**Minimum direct gaps of crystals that contain aluminium**

The entries in the table are the minimum direct gaps of 10 crystals that contain aluminium, computed with B3LYP in VASP. The crystal structures used here had been relaxed beforehand with PBEsol. No calculation enters the mean atomic mass. It follows from the formula of each crystal.

```
crystal        structure  mean atomic mass (u)  minimum direct gap (eV)
AlGa2In3As6         P31m                    80                    1.035
AlAs                Pa-3                    51                    1.502
V3Al3N8               Pm                    25                    2.091
AlIn3P4             P3m1                    62                    2.313
InAlN2              P3m1                    42                    2.557
YScAlN3             P3m1                    34                    3.064
VAlO4             I4_1/a                    24                    3.776
AlP          zinc blende                    29                    4.679
YScAl2O6           P-3m1                    28                    6.475
Al2O3               R-3c                    20                    8.478
```

The largest minimum direct gap in the table belongs to Al2O3 (8.478 eV), the smallest to AlGa2In3As6 (1.035 eV). Crystals with a higher mean atomic mass tend to have a smaller minimum direct gap, although the trend is not without exceptions. The trend does not hold for YScAlN3 and V3Al3N8. With 34 u, YScAlN3 has the higher mean atomic mass (against 25 u for V3Al3N8), but its minimum direct gap is larger: 3.064 eV against 2.091 eV. Taking the 3 crystals that contain oxygen as one group and the rest as another, the mean minimum direct gap comes to 6.243 eV and 2.463 eV.

We should keep in mind that such calculations do not show whether every one of these crystals can be made. Some are known only on paper.